### Antimony-doped crystals that contain carbon with their computed maximum gap near the Fermi level and substitution energy

This entry collects 6 antimony-doped crystals that contain carbon. For each one, the maximum gap near the Fermi level and substitution energy were calculated with PBE, and the runs were done in GPAW.

\begin{tabular}{lrrrr}
\hline
crystal & crystal structure & defect & max. gap near the Fermi level (eV) & substitution energy (eV) \\
\hline
SnC7 & P-43m & Sb-doped, cell of 32 atoms & 0.915 & 1.184 \\
SiSnC2 & P3m1 & Sb-doped, cell of 32 atoms & 1.392 & 1.570 \\
TiSiC2 & P3m1 & Sb-doped, cell of 32 atoms & 0.994 & 2.443 \\
GeSiC2 & P-4m2 & Sb-doped, cell of 32 atoms & 1.380 & 2.773 \\
SiC & P3m1 & Sb-doped, cell of 40 atoms & 1.764 & 4.402 \\
C & diamond & Sb-doped, cell of 54 atoms & 3.525 & 15.887 \\
\hline
\end{tabular}

As a rough rule in this set, the higher the substitution energy, the larger the maximum gap near the Fermi level, with some pairs breaking the pattern. The trend does not hold for Sb-doped TiSiC2 compared with Sb-doped SiSnC2. Although Sb-doped TiSiC2 has the higher substitution energy, 2.443 eV against 1.570 eV, its maximum gap near the Fermi level of 0.994 eV is smaller than the 1.392 eV of Sb-doped SiSnC2. The highest substitution energy in the table belongs to Sb-doped C, at 15.887 eV. At the other end, Sb-doped SnC7 has the lowest substitution energy, at 1.184 eV. Defect energies are given for neutral defects, with atoms exchanged with the pure elements.